All values in the table were calculated with HSE06 using the unnamed plane-wave code. They cover the maximum atomic spin moment and density of states near the Fermi level of 13 point defects in crystals that contain iron. All calculations start from structures previously relaxed with r2SCAN.

| crystal | crystal structure | defect | max. spin moment of an atom (μB) | DOS within 0.4 eV of the Fermi level (states/eV per atom) |
|---|---|---|---|---|
| FeGe2 | I4/mcm | Sb-doped, cell of 24 atoms | 2.63 | 0.243 |
| Fe6Ge2B | P-62m | Si-doped, cell of 27 atoms | 2.83 | 0.312 |
| Fe5SiB2 | I4/mcm | Co-doped, cell of 32 atoms | 2.88 | 0.281 |
| Fe2B | I4/mcm | C-doped, cell of 24 atoms | 2.90 | 0.303 |
| GaFe3 | P6_3/mmc | Ni-doped, cell of 24 atoms | 3.02 | 0.374 |
| ZrFe4P2 | P4_2/mnm | P vacancy, cell of 27 atoms | 3.07 | 0.339 |
| Fe | fcc | Ge-doped, cell of 27 atoms | 3.18 | 0.521 |
| FeCo2Si | Heusler | Ni-doped, cell of 32 atoms | 3.36 | 0.114 |
| FeNi3 | Cu3Au type | Rh-doped, cell of 32 atoms | 3.52 | 0.239 |
| FeIr4 | I4/m | Al-doped, cell of 30 atoms | 3.63 | 0.522 |
| FePt3 | P4/mmm | Ag-doped, cell of 32 atoms | 3.90 | 0.439 |
| Sr2Fe2Se2OF2 | I4/mmm | Fe vacancy, cell of 35 atoms | 3.91 | 0.004 |
| Ba3FeBi2O9 | P-3m1 | O vacancy (next to 1 Fe), cell of 29 atoms | 3.98 | 0.026 |

The density of states near the Fermi level ranges from 0.004 states/eV per atom for the Fe vacancy in Sr2Fe2Se2OF2 to 0.522 states/eV per atom for Al-doped FeIr4. There is no clear relation between maximum atomic spin moment and density of states near the Fermi level in this table. The maximum atomic spin moment of Ag-doped FePt3 (3.90 μB) is close to that of the Fe vacancy in Sr2Fe2Se2OF2 (3.91 μB). Their densities of states near the Fermi level, 0.439 states/eV per atom and 0.004 states/eV per atom, are not.